For 6 crystals that contain bromine, the elastic constant C13, elastic constant C44, Young's modulus and elastic constant C33 were computed with LDA. The program used was the unnamed code. The table summarises the results.

```
crystal    structure  C13 (GPa)  C44 (GPa)  Young's modulus (GPa)  C33 (GPa)
Li2BrCl         R-3m         20         24                     59      69.04
Na2BrCl         R-3m         21         21                     40      43.93
Ag2BrCl         R-3m         62         17                     30      71.78
Cu2BrCl         R-3m         72         15                     43      98.07
Cs2TiI5Br       I4mm         14         12                     21      23.53
Cs2GeI5Br       I4mm         14         11                     19      23.84
```

Broadly speaking, the elastic constant C13 increases with the elastic constant C33 in this set, so that a higher elastic constant C33 generally means a higher elastic constant C13. The tendency does not hold for every pair. Compare Li2BrCl and Na2BrCl: Li2BrCl has the higher elastic constant C33 (69.04 GPa against 43.93 GPa), while its elastic constant C13 is lower (20 GPa against 21 GPa). Of the crystals in the table, Cu2BrCl has the highest elastic constant C33, 98.07 GPa, and Cs2TiI5Br has the lowest, 23.53 GPa.